**Change in volume per atom and maximum gap near the Fermi level for point defects in crystals that contain titanium**

For 8 point defects in crystals that contain titanium, the change in volume per atom and maximum gap near the Fermi level were calculated in the unnamed code at the PBE level and are listed in the table.

```
crystal    crystal structure                      defect  change in volume (%)  max. gap near the Fermi level (eV)
Li2TiCoO4               C2/m                      25% Ni                   0.1                                0.23
TiPN3                   Amm2   O-doped, cell of 30 atoms                   0.4                                0.63
HfTiPb2O6               I4mm  In-doped, cell of 40 atoms                   0.3                                0.80
BaTiO3              P6_3/mmc  Ni-doped, cell of 30 atoms                  -1.6                                1.06
PbTiO3                  I4/m  Bi-doped, cell of 40 atoms                  -0.9                                2.29
ZrTi3O8                 C222                    16.7% Ta                   2.0                                2.49
La4Ti3O12                R-3  Zr-doped, cell of 38 atoms                  -1.4                                2.66
Hf2TiSnO8                 P2   H-doped, cell of 48 atoms                   0.5                                3.17
```

We see no clear link between the change in volume per atom and the maximum gap near the Fermi level among these crystals. Of all entries, ZrTi3O8 with 16.7% Ta reaches the largest change in volume per atom with 2.0 %, while Ni-doped BaTiO3 stays at -1.6 %, the smallest value listed.